# Crystals of space group Cm: bulk modulus, formation energy and Young's modulus

For 7 crystals of space group Cm, the bulk modulus, formation energy and Young's modulus were calculated at the PET-OMat-S level using UPET. The results are collected in the following table.

```
crystal	bulk modulus (GPa)	formation energy (eV/atom)	Young's modulus (GPa)
TaNb5C2N4	279.03	-0.8086	388.6
Ga5InSb3P3	53.13	-0.1920	81.0
Si3SnC2	120.61	0.5498	203.7
Hf4TeSe2S5	41.88	-1.4113	63.6
AlInB6Sb4P4	71.83	0.1834	96.5
Mg5Se2S3	49.94	-1.3472	46.6
GePb2C	39.53	0.8795	29.3
```

- The formation energy is highest for GePb2C and lowest for Hf4TeSe2S5, at 0.8795 eV/atom and −1.4113 eV/atom respectively.
- No clear trend connects the bulk modulus with the formation energy for these crystals.
- Averaged over the 3 crystals that contain carbon, the formation energy is 0.2069 eV/atom, compared with −0.6918 eV/atom for the remaining crystals.

Calculations of this kind do not show whether all of these crystals can be made. Some of them exist only on paper.